Density of states near the Fermi level and work function of films that contain ruthenium

This table reports calculated density of states near the Fermi level and work function for 12 films that contain ruthenium. The calculations used RPBE in SIESTA. The calculations used structures previously relaxed with PBEsol.

```json
[
  {"crystal": "IrRu2(0001)", "crystal structure": "–", "film": "13 Å, Ru at the surface", "DOS within 0.2 eV of the Fermi level (states/eV per atom)": 1.2, "work function (eV)": 4.805},
  {"crystal": "AgIrRu(0001)", "crystal structure": "–", "film": "13 Å, Ag at the surface", "DOS within 0.2 eV of the Fermi level (states/eV per atom)": 0.8, "work function (eV)": 4.606},
  {"crystal": "RuO2(001)", "crystal structure": "Pa-3", "film": "9.6 Å", "DOS within 0.2 eV of the Fermi level (states/eV per atom)": 0.5, "work function (eV)": 4.770},
  {"crystal": "NiRuSi2(110)", "crystal structure": "P4/mmm", "film": "8.2 Å", "DOS within 0.2 eV of the Fermi level (states/eV per atom)": 0.6, "work function (eV)": 4.468},
  {"crystal": "NiRu(110)", "crystal structure": "P4/mmm", "film": "7.2 Å", "DOS within 0.2 eV of the Fermi level (states/eV per atom)": 1.7, "work function (eV)": 4.553},
  {"crystal": "FeIrRu(0001)", "crystal structure": "–", "film": "13 Å, Fe at the surface", "DOS within 0.2 eV of the Fermi level (states/eV per atom)": 1.2, "work function (eV)": 4.279},
  {"crystal": "CoNiRu(001)", "crystal structure": "P2_1/m", "film": "12.3 Å", "DOS within 0.2 eV of the Fermi level (states/eV per atom)": 1.6, "work function (eV)": 4.854},
  {"crystal": "TiNbRu2(110)", "crystal structure": "P4/mmm", "film": "8.6 Å", "DOS within 0.2 eV of the Fermi level (states/eV per atom)": 0.7, "work function (eV)": 3.972},
  {"crystal": "Rh4Ru(311)", "crystal structure": "–", "film": "11 Å, Ru at the surface", "DOS within 0.2 eV of the Fermi level (states/eV per atom)": 1.6, "work function (eV)": 4.293},
  {"crystal": "CoIrRu(0001)", "crystal structure": "–", "film": "13 Å, Co at the surface", "DOS within 0.2 eV of the Fermi level (states/eV per atom)": 1.3, "work function (eV)": 4.437},
  {"crystal": "RuWO4(100)", "crystal structure": "Cmmm", "film": "13.5 Å", "DOS within 0.2 eV of the Fermi level (states/eV per atom)": 0.6, "work function (eV)": 5.459},
  {"crystal": "Ru3Sb(111)", "crystal structure": "Cu3Au type", "film": "6.8 Å", "DOS within 0.2 eV of the Fermi level (states/eV per atom)": 1.6, "work function (eV)": 4.097}
]
```

The smallest work function in the table is that of TiNbRu2(110) (3.972 eV), and the largest work function is that of RuWO4(100) (5.459 eV). The table reveals no consistent connection between work function and density of states near the Fermi level. With almost equal work function, 4.606 eV for AgIrRu(0001) and 4.553 eV for NiRu(110), the two crystals still differ markedly in density of states near the Fermi level, at 0.8 states/eV per atom and 1.7 states/eV per atom.